The table below lists the defect formation energy, outward shift of the neighbours and maximum shift of a host atom of 6 point defects in crystals that contain oxygen, all calculated with vdW-DF-C09 in SIESTA 5.4.2.

| crystal | crystal structure | defect | defect formation energy (eV) | mean outward shift of neighbours (Å) | max. shift of a host atom (Å) |
|---|---|---|---|---|---|
| GeSn3O8 | Pmmm | O vacancy (site 1 of 4), cell of 23 atoms | 3.67 | -0.10 | 0.74 |
| Ta2O5 | Cmmm | O vacancy (site 3 of 3), cell of 27 atoms | 2.51 | -0.22 | 0.22 |
| AlInO3 | R32 | In vacancy, cell of 39 atoms | 7.49 | 0.11 | 0.49 |
| Si3SnO8 | Cmmm | O vacancy (next to 3 Si), cell of 23 atoms | 6.51 | -0.02 | 0.12 |
| Sr2Pb2SO3 | Fmm2 | S vacancy, cell of 31 atoms | 3.31 | -0.18 | 0.57 |
| TaNbO5 | Pm | Nb vacancy, cell of 27 atoms | 15.03 | 0.32 | 1.43 |

In this set, the outward shift of the neighbours was largest for the Nb vacancy in TaNbO5, with 0.32 Å, and smallest for the O vacancy in Ta2O5, with -0.22 Å. The order of the crystals by outward shift of the neighbours matched their order by defect formation energy exactly.

We considered neutral defects only, and their energies assumed that atoms were exchanged with the pure elements.